Films that contain ruthenium compared by maximum atomic spin moment, density of states near the Fermi level, mean nearest-neighbour distance and surface energy

The table below holds calculated values of maximum atomic spin moment, density of states near the Fermi level, mean nearest-neighbour distance and surface energy for 7 films that contain ruthenium. All of them come from PBEsol runs in VASP 6.6.1.

\begin{tabular}{lrrrrrr}
\hline
crystal & crystal structure & film & max. spin moment of an atom (μB) & DOS within 0.2 eV of the Fermi level (states/eV per atom) & mean nearest-neighbour distance (Å) & surface energy (J/m²) \\
\hline
TiRuO4(010) & Cmmm & 13.2 Å & 0.68 & 0.54 & 1.9065 & 0.7 \\
CoRuSi2(100) & P2\_1 & 4.6 Å & 0.00 & 0.94 & 2.3104 & 2.8 \\
V2FeRu(110) & P4/mmm & 4.1 Å & 0.00 & 0.89 & 2.3228 & 2.6 \\
Co3IrRu(110) & I4mm & 5.5 Å & 1.77 & 1.64 & 2.4093 & 3.1 \\
CoRu(11-20) & R-3m & 6.4 Å & 1.51 & 1.44 & 2.4497 & 3.0 \\
Ni2Cu2Ru(001) & C2/m & 12.2 Å & 0.75 & 1.18 & 2.4620 & 2.1 \\
TiTaCoRu(110) & P4mm & 8.6 Å & 0.99 & 0.84 & 2.5300 & 2.4 \\
\hline
\end{tabular}

The density of states near the Fermi level ranges from 0.54 states/eV per atom for TiRuO4(010) to 1.64 states/eV per atom for Co3IrRu(110). A higher surface energy tends to go with a higher density of states near the Fermi level. V2FeRu(110) breaks the pattern relative to Ni2Cu2Ru(001). Its surface energy is higher (2.6 J/m² against 2.1 J/m²), and still its density of states near the Fermi level is lower (0.89 states/eV per atom against 1.18 states/eV per atom). Of the crystals, 4 contain cobalt. Their mean density of states near the Fermi level is 1.21 states/eV per atom, compared with 0.87 states/eV per atom for the rest.